We report here the change in volume per atom and density of states near the Fermi level of 19 point defects in crystals that contain rhenium, each calculated with PBE+D3(BJ) in VASP.

```
crystal     crystal structure                                                             defect  change in volume (%)  DOS within 0.4 eV of the Fermi level (states/eV per atom)
ReW2MoS8                 Pmm2                                         Nb-doped, cell of 24 atoms                  0.74                                                       0.13
ReMoSe2S2                C2/m                                                             25% Sb                  2.90                                                       0.26
ReMo3Se8                 Pmm2                                         Bi-doped, cell of 24 atoms                  4.72                                                       0.50
ReMo3Se2S6                 Cm                                                           8.33% Cl                  1.49                                                       0.18
ReMo3Se4S4                 Pm                                                           12.5% Br                  3.50                                                       0.19
HfReSe2S2               P-6m2                                         Br-doped, cell of 24 atoms                  1.75                                                       0.53
ReMo3S8                  Pmm2                                         In-doped, cell of 24 atoms                  2.80                                                       0.47
ReWMo2S8                 Pmm2                                         Fe-doped, cell of 24 atoms                 -1.02                                                       0.39
ReMo2S6                    Cm                                                            16.7% P                  0.02                                                       0.03
ReSnS4                  P-6m2                                          I-doped, cell of 24 atoms                  3.14                                                       0.45
VReS4                   P-6m2                                                           6.25% Sb                  2.21                                                       0.59
ReMoTeS3                 P3m1                                         Se-doped, cell of 24 atoms                 -0.58                                                       0.25
Hf3ReS8                 P-6m2                                         Sb-doped, cell of 36 atoms                  0.57                                                       0.31
ReWSeS3                  P3m1                                                            8.33% P                  0.89                                                       0.21
ReW3S8                   Pmm2                                                           12.5% Cl                  2.38                                                       0.19
ReMoSeS3                 P3m1  P-doped, −3% biaxial strain in the (0001) plane, cell of 24 atoms                 -1.10                                                       0.23
ReSnSeS3                 P3m1                                          W-doped, cell of 24 atoms                 -1.41                                                       0.46
Re2SeS3                    Pm                                         Cl-doped, cell of 24 atoms                  1.01                                                       0.33
ReMoS4                   C2/m                                          P-doped, cell of 24 atoms                 -0.72                                                       0.36
```

The density of states near the Fermi level ranges from 0.03 states/eV per atom for ReMo2S6 with 16.7% P to 0.59 states/eV per atom for VReS4 with 6.25% Sb. The density of states near the Fermi level and the change in volume per atom do not appear to be related in any systematic way here.